### Table of outward shift of the neighbours, defect formation energy, maximum gap near the Fermi level and maximum shift of a host atom for hafnium vacancies

I calculated the outward shift of the neighbours, defect formation energy, maximum gap near the Fermi level and maximum shift of a host atom of 9 hafnium vacancies with r2SCAN, using VASP, and collect the results in the table below.

| crystal | crystal structure | defect | mean outward shift of neighbours (Å) | defect formation energy (eV) | max. gap near the Fermi level (eV) | max. shift of a host atom (Å) |
|---|---|---|---|---|---|---|
| HfNb2O6 | P4_2/mnm | Hf vacancy, cell of 35 atoms | 0.145 | 4.65 | 2.182 | 0.41 |
| ZrHf3O8 | P-42m | Hf vacancy (site 2 of 2), cell of 23 atoms | 0.042 | 17.07 | 2.643 | 0.27 |
| ZrHf2TiO8 | I-42m | Hf vacancy, cell of 23 atoms | 0.336 | 16.61 | 3.525 | 0.81 |
| ZrHfO4 | I4_1/a | Hf vacancy, cell of 23 atoms | 0.117 | 17.25 | 3.220 | 0.21 |
| HfO2 | P4_2/mnm | Hf vacancy, cell of 23 atoms | 0.167 | 7.09 | 3.769 | 0.18 |
| HfTiO4 | P2_1/m | Hf vacancy, cell of 23 atoms | 0.182 | 16.86 | 1.651 | 0.61 |
| HfSiC2 | R3m | Hf vacancy, cell of 27 atoms | 0.013 | 7.52 | 0.419 | 0.21 |
| Hf2Si3C5 | P3m1 | Hf vacancy (site 1 of 2), cell of 29 atoms | -0.059 | 8.32 | 1.083 | 0.17 |
| Hf2SiGeO8 | I-4 | Hf vacancy (site 2 of 2), cell of 23 atoms | 0.137 | 19.62 | 5.298 | 0.28 |

The calculated maximum shift of a host atom is smallest for the Hf vacancy in Hf2Si3C5, with 0.17 Å, and largest for the Hf vacancy in ZrHf2TiO8, with 0.81 Å. On the whole, the maximum shift of a host atom rises with the outward shift of the neighbours: where the outward shift of the neighbours is larger, the maximum shift of a host atom is mostly larger too. This does not hold for the Hf vacancy in HfO2 and the Hf vacancy in ZrHf3O8. Although the Hf vacancy in HfO2 has the larger outward shift of the neighbours (0.167 Å against 0.042 Å), its maximum shift of a host atom (0.18 Å) is smaller than that of the Hf vacancy in ZrHf3O8 (0.27 Å). The reported defect energies apply to neutral defects and use the pure elements as the source and sink of atoms.